For 14 crystals of space group I-42m that contain tellurium, the lattice parameter a and elastic constant C33 were calculated with PET-OMat-S using UPET 0.3.1. The values are given below. These results say nothing about whether all the crystals can be produced. Some of them are purely hypothetical.

```
crystal	a (Å)	C33 (GPa)
Mg2AlCuTe4	6.286	57
Ga2TlCuTe4	6.496	36
GaAgHg2Te4	6.540	45
NaGa2CuTe4	6.250	49
Cu3SbTe4	6.126	61
Zn2AlAgTe4	6.300	56
Ag3PTe4	6.400	46
CdCu2PbTe4	6.342	53
NaZn2AlTe4	6.504	43
Li2CdGeTe4	6.356	33
TiCdCu2Te4	6.176	61
Zn2AlAuTe4	6.261	59
Ag2HgSiTe4	6.399	49
Cu2HgGeTe4	6.245	58
```

A larger lattice parameter a mostly goes together with a lower elastic constant C33 in this table. An exception is found for GaAgHg2Te4 and Li2CdGeTe4: GaAgHg2Te4 has the larger lattice parameter a of the two (6.540 Å against 6.356 Å), yet its elastic constant C33 is higher (45 GPa against 33 GPa). Similar lattice parameter a does not mean similar elastic constant C33 here: CdCu2PbTe4 and Li2CdGeTe4 are at 6.342 Å and 6.356 Å in lattice parameter a, but at 53 GPa and 33 GPa in elastic constant C33.